Antimony-doped crystals: maximum gap near the Fermi level, change in volume per atom and distance to the site's neighbours

Table 1 lists the maximum gap near the Fermi level, change in volume per atom and distance to the site's neighbours of 10 antimony-doped crystals, calculated at the r2SCAN+rVV10 level with the unnamed plane-wave code.

<table>
<tr><th>crystal</th><th>crystal structure</th><th>defect</th><th>max. gap near the Fermi level (eV)</th><th>change in volume (%)</th><th>mean distance to neighbours (Å)</th></tr>
<tr><td>ZrPtTeS3</td><td>P3m1</td><td>Sb-doped, cell of 24 atoms</td><td>0.240</td><td>2.22</td><td>2.74</td></tr>
<tr><td>CuInS2</td><td>I-42d</td><td>Sb-doped, cell of 32 atoms</td><td>0.395</td><td>1.27</td><td>2.64</td></tr>
<tr><td>TiSnSe2S2</td><td>P3m1</td><td>Sb-doped, cell of 24 atoms</td><td>0.324</td><td>3.04</td><td>2.64</td></tr>
<tr><td>Si3Ge11</td><td>Cm</td><td>Sb-doped, cell of 28 atoms</td><td>0.554</td><td>1.96</td><td>2.63</td></tr>
<tr><td>Ga2Se3</td><td>I4_1md</td><td>Sb-doped, cell of 40 atoms</td><td>1.397</td><td>1.32</td><td>2.62</td></tr>
<tr><td>GeS</td><td>Pnma</td><td>Sb-doped, cell of 32 atoms</td><td>0.777</td><td>-0.28</td><td>2.61</td></tr>
<tr><td>CdAg2SiS4</td><td>Pmn2_1</td><td>Sb-doped, cell of 32 atoms</td><td>0.779</td><td>2.45</td><td>2.49</td></tr>
<tr><td>GaN</td><td>wurtzite</td><td>Sb-doped, cell of 36 atoms</td><td>1.271</td><td>2.95</td><td>2.25</td></tr>
<tr><td>La2MgGeO6</td><td>R-3</td><td>Sb-doped, cell of 70 atoms</td><td>3.935</td><td>2.14</td><td>2.07</td></tr>
<tr><td>Mg2PN3</td><td>Cmc2_1</td><td>Sb-doped, cell of 72 atoms</td><td>3.667</td><td>2.16</td><td>1.94</td></tr>
</table>

Sb-doped ZrPtTeS3 shows the largest distance to the site's neighbours in the set, 2.74 Å, and Sb-doped Mg2PN3 the smallest, 1.94 Å. There is a clear tendency for the maximum gap near the Fermi level to be smaller in crystals whose distance to the site's neighbours is larger. One departure from this trend involves Sb-doped Ga2Se3 and Sb-doped CdAg2SiS4: although the distance to the site's neighbours of Sb-doped Ga2Se3 is larger (2.62 Å versus 2.49 Å), its maximum gap near the Fermi level, 1.397 eV, is larger than that of Sb-doped CdAg2SiS4, 0.779 eV. A mean distance to the site's neighbours of 2.62 Å is found for the 5 crystals that contain sulfur, and one of 2.30 Å for all others.